Calculated density of states near the Fermi level, net spin moment per atom and degree of spin polarisation near the Fermi level of crystals of two elements

This exercise uses calculated data for 6 crystals of two elements. The table gives density of states near the Fermi level, net spin moment per atom and degree of spin polarisation near the Fermi level, obtained with r2SCAN in the unnamed plane-wave code.

| crystal | DOS within 0.2 eV of the Fermi level (states/eV per atom) | net moment per atom (μB) | degree of spin polarisation (%) |
|---|---|---|---|
| FeGe2 (I4/mcm) | 0.39 | 0.6 | 10 |
| CrH2 (fluorite) | 0.29 | 1.1 | 26 |
| FePt2 (I4/mmm) | 0.57 | 1.3 | 42 |
| Au7Mo (Im-3m) | 0.34 | 0.5 | 44 |
| ThMn2 (I4/mmm) | 1.07 | 2.0 | 63 |
| Ni3O (P6_322) | 0.86 | 0.7 | 85 |

The density of states near the Fermi level and the degree of spin polarisation near the Fermi level go roughly hand in hand here. A higher density of states near the Fermi level generally comes with a higher degree of spin polarisation near the Fermi level. An example against the trend is FeGe2 compared with CrH2. With 0.39 states/eV per atom against 0.29 states/eV per atom, FeGe2 has the higher density of states near the Fermi level. Its degree of spin polarisation near the Fermi level, however, is lower: 10 % against 26 %. Of all the crystals, ThMn2 has the highest density of states near the Fermi level, with 1.07 states/eV per atom. At the other end stands CrH2, with 0.29 states/eV per atom.